**Point defects in crystals that contain oxygen: change in volume per atom, substitution energy and distance to the site's neighbours**

For 10 point defects in crystals that contain oxygen, change in volume per atom, substitution energy and distance to the site's neighbours were calculated with PET-OMat-S, using UPET 0.3.1. The table gives the results.

| crystal | crystal structure | defect | change in volume (%) | substitution energy (eV) | mean distance to neighbours (Å) |
|---|---|---|---|---|---|
| IrO2 | P4_2/mnm | Er-doped, cell of 24 atoms | 3.89 | -6.2 | 2.16 |
| TaNO | P2_1/c | As-doped, cell of 48 atoms | 3.04 | 5.8 | 2.45 |
| ZrTi3O8 | Pm | Nb-doped, cell of 24 atoms | 2.79 | 1.8 | 1.96 |
| MgTa2O6 | P4_2/mnm | Zr-doped, cell of 36 atoms | 1.30 | 0.6 | 2.10 |
| HfSiO4 | I4_1/amd | Sn-doped, cell of 36 atoms | 0.13 | 6.8 | 2.22 |
| Sr2TiNbO6 | I4/m | K-doped, cell of 30 atoms | -0.11 | 1.5 | 2.87 |
| Zr3HfO8 | I-42m | Nb-doped, cell of 48 atoms | -0.62 | 2.8 | 1.94 |
| CsO2 | I4/mmm | Rb-doped, cell of 24 atoms | -2.01 | 0.1 | 3.10 |
| La2SeO2 | P-3m1 | Hf-doped, cell of 30 atoms | -2.25 | 1.7 | 2.07 |
| Hf2GeO6 | C222 | B-doped, cell of 36 atoms | -5.60 | 0.1 | 1.47 |

6.8 eV for Sn-doped HfSiO4 is the highest substitution energy listed. The lowest is -6.2 eV, for Er-doped IrO2. In this table, change in volume per atom and substitution energy show no clear relation. Each defect is neutral, and its energy counts atoms exchanged with the pure elements.